### Crystals of the NiAs type: density of states near the Fermi level and Fermi velocity

The density of states near the Fermi level and Fermi velocity of 13 crystals of the NiAs type were calculated with WC in FLEUR MaX-R8.1 and are gathered in the table that follows. Before these calculations, each structure was relaxed with PBEsol. Unlike the other columns, the mean atomic mass comes from the formula alone and not from the calculations.

| crystal | DOS within 0.2 eV of the Fermi level (states/eV per atom) | mean Fermi velocity (×10⁵ m/s) | mean atomic mass (u) |
|---|---|---|---|
| NiB | 0.549 | 3.9 | 35 |
| SiGe | 0.364 | 11.2 | 50 |
| NbN | 0.201 | 4.7 | 53 |
| MoN | 0.457 | 7.1 | 55 |
| BeTe | 0.152 | 5.8 | 68 |
| ZnSe | 0.161 | 3.6 | 72 |
| GaAs | 0.424 | 9.0 | 72 |
| SnS | 0.202 | 6.5 | 75 |
| ZrSe | 0.362 | 3.8 | 85 |
| FeSb | 0.859 | 3.4 | 89 |
| WN | 0.391 | 8.2 | 99 |
| PtSb | 0.458 | 7.6 | 158 |
| PtBi | 0.456 | 9.0 | 202 |

No crystal here exceeds FeSb in density of states near the Fermi level, and none falls below BeTe, whose value of 0.152 states/eV per atom compares with 0.859 states/eV per atom for FeSb. Whatever the mean atomic mass, the density of states near the Fermi level varies without any evident dependence on it in this set.